Single layers: calculated mean nearest-neighbour distance and ionisation energy

We report the mean nearest-neighbour distance and ionisation energy of 10 single layers, calculated at the PBE level with VASP 6.6.1.

| crystal | mean nearest-neighbour distance (Å) | ionisation energy (eV) |
|---|---|---|
| P | 2.221 | 5.042 |
| B4PN3 | 1.518 | 5.249 |
| ZnPbTe2 | 2.811 | 5.470 |
| Hg6Si2O7 | 1.833 | 5.582 |
| Si5GeP6 | 2.286 | 5.816 |
| ZrPt2Se2S4 | 2.444 | 5.900 |
| MgMnZn2Cl8 | 2.502 | 6.405 |
| Zn2Br3Cl | 2.579 | 7.074 |
| CaMgCl4 | 2.575 | 8.196 |
| GeO2 | 1.792 | 8.393 |

In this table, the mean nearest-neighbour distance and the ionisation energy show no clear relation. At the two ends of the mean nearest-neighbour distance range sit ZnPbTe2, with 2.811 Å, and B4PN3, with 1.518 Å.